**Gap between filled and empty levels and maximum atomic spin moment across point defects in crystals that contain aluminium**

The rows hold 16 point defects in crystals that contain aluminium. Their gap between filled and empty levels and maximum atomic spin moment are calculated values, obtained with HSE06 in VASP. The structures were relaxed beforehand with PBE.

```
crystal       crystal structure                                                                defect  gap between filled and empty levels (eV)  max. spin moment of an atom (μB)
Sc3Al2InN6                 P3m1                                            Fe-doped, cell of 36 atoms                                      2.73                               4.0
AlBN2                         –                                      C-doped, sheet, cell of 32 atoms                                      2.60                               0.3
Al2GaN3                  P6_3mc                            Al vacancy (site 2 of 2), cell of 47 atoms                                      1.13                               0.6
Al2TeSe                       –                                     Bi-doped, sheet, cell of 48 atoms                                      0.91                               0.3
Ca4Al6SO12                I-43m                                          Al vacancy, cell of 45 atoms                                      0.90                               0.6
YAl2InN4                  P-42m                                           Y vacancy, cell of 31 atoms                                      0.71                               0.5
Al4Ga2Te3Se3                  –                                                         25% Pb, sheet                                      0.58                               0.2
Al3As2P                      Cm                                      P interstitial, cell of 37 atoms                                      0.57                               0.2
AlInCu2O4                 P-3m1                                   Cu-on-In antisite, cell of 32 atoms                                      0.48                               0.9
AlIn3P4                    Pmm2                                          Al vacancy, cell of 31 atoms                                      0.29                               0.3
Al4GaAsP4                    Cm                            Al vacancy (site 4 of 4), cell of 29 atoms                                      0.15                               0.3
Al2Ga4P3N3                 P3m1                      P-on-Ga antisite (site 2 of 4), cell of 36 atoms                                      0.13                               0.0
BaAl4PbTe8                 P422                            Al vacancy (site 1 of 2), cell of 27 atoms                                      0.07                               0.1
Al5GaAs6                     Cm                                            Ge-doped, cell of 36 atoms                                      0.00                               0.1
ScAl2GaN4                    Pm                        25% O, +1.6% biaxial strain in the (001) plane                                      0.00                               0.2
InAlN2                     P3m1  Cd-doped, +1.5% biaxial strain in the (0001) plane, cell of 36 atoms                                      0.00                               0.2
```

Where the gap between filled and empty levels is larger, the maximum atomic spin moment is mostly larger too. C-doped AlBN2 and the Cu-on-In antisite in AlInCu2O4 go against this. C-doped AlBN2 has the larger gap between filled and empty levels (2.60 eV against 0.48 eV) but the smaller maximum atomic spin moment (0.3 μB against 0.9 μB).